## Results: mean nearest-neighbour distance and energy above the bulk for sheets that contain hafnium

Below are the mean nearest-neighbour distance and energy above the bulk for 13 sheets that contain hafnium. All values are my own calculations, done with MACE-MPA-0+D3(BJ) in MACE.

| crystal | form | mean nearest-neighbour distance (Å) | energy above the bulk (J/m²) |
|---|---|---|---|
| Hf3TiSe7S | 2 layers | 2.5660 | 0.508 |
| Hf2TiSe3S3 | 2 layers | 2.5230 | 0.492 |
| HfSeS | 5 layers | 2.5757 | 0.442 |
| ZrHf4Se10 | single layer | 2.6792 | 0.434 |
| ZrHf3Se8 | single layer | 2.6805 | 0.433 |
| Hf2SeS3 | 3 layers | 2.5533 | 0.419 |
| ZrHfS4 | single layer | 2.5444 | 0.416 |
| Zr2Hf3S10 | single layer | 2.5433 | 0.410 |
| Hf2TiS6 | single layer | 2.4761 | 0.398 |
| HfNCl | single layer | 2.3160 | 0.369 |
| Zr2HfTiS8 | single layer | 2.4432 | 0.363 |
| HfTiN2Cl2 | single layer | 2.1853 | 0.288 |
| HfCdCl6 | 2 layers | 2.4876 | 0.192 |

On the whole, the mean nearest-neighbour distance is larger where the energy above the bulk is higher. One pair that does not fit is Hf3TiSe7S (energy above the bulk 0.508 J/m², mean nearest-neighbour distance 2.5660 Å) and ZrHf3Se8 (energy above the bulk 0.433 J/m², mean nearest-neighbour distance 2.6805 Å). The energy above the bulk of Hf3TiSe7S is higher, and still its mean nearest-neighbour distance is smaller. The mean nearest-neighbour distance ranges from 2.1853 Å for HfTiN2Cl2 to 2.6805 Å for ZrHf3Se8.